Volume per atom and formation energy: results for crystals that contain erbium

We ran PBE calculations in VASP for 14 crystals that contain erbium. The table shows the resulting volume per atom and formation energy.

| crystal | volume per atom (Å³) | formation energy (eV/atom) |
|---|---|---|
| LiErV (P6_3mc) | 21.1 | 0.365 |
| ErCd3Co2 (Cmcm) | 18.9 | 0.012 |
| LiEr4Fe (F-43m) | 24.8 | 0.005 |
| Er3Fe13C2 (P6/mmm) | 13.0 | −0.105 |
| ErZr2V3B5 (P6_3/mmc) | 14.2 | −0.115 |
| Er6CrGaCo (Immm) | 24.0 | −0.136 |
| ErCo9Ge2 (I4_1/amd) | 12.6 | −0.164 |
| ErNi4Ge12 (Im-3) | 17.3 | −0.177 |
| Er4MgNi (F-43m) | 25.5 | −0.217 |
| Er4Ni2C5 (Pmm2) | 13.8 | −0.396 |
| Er2Ni3Sn5 (Ibam) | 20.6 | −0.409 |
| Er2Mn3Ge5 (Ibam) | 16.7 | −0.418 |
| ErHfNi4 (P-3m1) | 14.4 | −0.458 |
| Er2CoSn2 (C2/m) | 22.8 | −0.572 |

Of all crystals here, Er4MgNi has the largest volume per atom (25.5 Å³) and ErCo9Ge2 the smallest volume per atom (12.6 Å³). In this set, the volume per atom does not follow the formation energy in any clear way.